For 16 crystals with the fluorite structure, the densities were calculated with r2SCAN using VASP 6.6.1, and the results are given below. Values of mean atomic mass follow from each formula and are not outputs of the calculations.

| crystal | mean atomic mass (u) | density (g/cm³) |
|---|---|---|
| PbTe2 | 154 | 7.0 |
| PbS2 | 90 | 5.9 |
| TiO2 | 27 | 4.8 |
| ZrS2 | 52 | 4.2 |
| HgI2 | 151 | 6.7 |
| MoTe2 | 117 | 8.0 |
| NiS2 | 41 | 4.5 |
| NiTe2 | 105 | 7.4 |
| PbSe2 | 122 | 6.9 |
| NbP2 | 52 | 4.7 |
| SiGe2 | 58 | 5.0 |
| CaCl2 | 37 | 2.5 |
| CoSi2 | 38 | 5.1 |
| AlAs2 | 59 | 4.9 |
| AuSb2 | 147 | 9.2 |
| PbO2 | 80 | 10.5 |

The density ranges from 2.5 g/cm³ for CaCl2 to 10.5 g/cm³ for PbO2. Where the mean atomic mass is higher, the density is usually higher too. The tendency does not hold for HgI2 and PbO2. With 151 u against 80 u, HgI2 leads in mean atomic mass, while its density of 6.7 g/cm³ is lower than the 10.5 g/cm³ of PbO2. The lower density of HgI2 compared with PbO2 comes from its volume per atom, 37.73 Å³ against 12.62 Å³. Its atoms are heavier, but in the ratio of mean atomic mass to volume per atom the volume difference dominates. In the series PbO2 10.5 g/cm³, PbS2 5.9 g/cm³, PbSe2 6.9 g/cm³, PbTe2 7.0 g/cm³, one element moves down its group, but the density neither rises nor falls throughout.